Computed mean nearest-neighbour distance and surface energy of films that contain bismuth

The table lists mean nearest-neighbour distance and surface energy for 16 films that contain bismuth. I calculated every value with SevenNet-0, running SevenNet 0.13.0.

| crystal | crystal structure | film | mean nearest-neighbour distance (Å) | surface energy (J/m²) |
|---|---|---|---|---|
| Sr2ScBiO6(11-20) | R-3 | 11.6 Å | 2.15 | 0.89 |
| La2BiO2(101) | I4/mmm | 3.9 Å | 2.45 | 0.65 |
| Y2BiO2(100) | I4/mmm | 9.7 Å | 2.38 | 0.64 |
| TaBiO4(110) | I4_1/amd | 7.9 Å | 1.95 | 0.61 |
| PtBi(10-10) | NiAs type | 3.8 Å | 2.82 | 0.52 |
| BaLiBi(11-20) | P-6m2 | 12.1 Å | 3.04 | 0.48 |
| BaPd2BiSb(010) | Pmm2 | 7.3 Å | 2.86 | 0.44 |
| NaBiTeSe(11-20) | R3m | 6.5 Å | 2.89 | 0.38 |
| AlInBiSb(11-20) | R3m | 9.2 Å | 2.74 | 0.35 |
| BiPO4(001) | Cmcm | 3.6 Å | 1.67 | 0.31 |
| GaIn4Bi3As2(100) | I-4m2 | 6.9 Å | 2.74 | 0.29 |
| PtBi2(001) | Pa-3 | 13.4 Å | 2.81 | 0.27 |
| SrBi3(111) | Cu3Au type | 14.4 Å | 3.40 | 0.21 |
| Bi2SeO6(110) | Ccce | 10.7 Å | 1.93 | 0.16 |
| CsBiF6(11-20) | R-3 | 12.4 Å | 2.19 | 0.05 |
| KBiS2(110) | P4/mmm | 14.8 Å | 2.82 | -0.09 |

In terms of mean nearest-neighbour distance, the range runs from 1.67 Å for BiPO4(001) up to 3.40 Å for SrBi3(111). I can't see any clear relation between the surface energy and the mean nearest-neighbour distance in this table.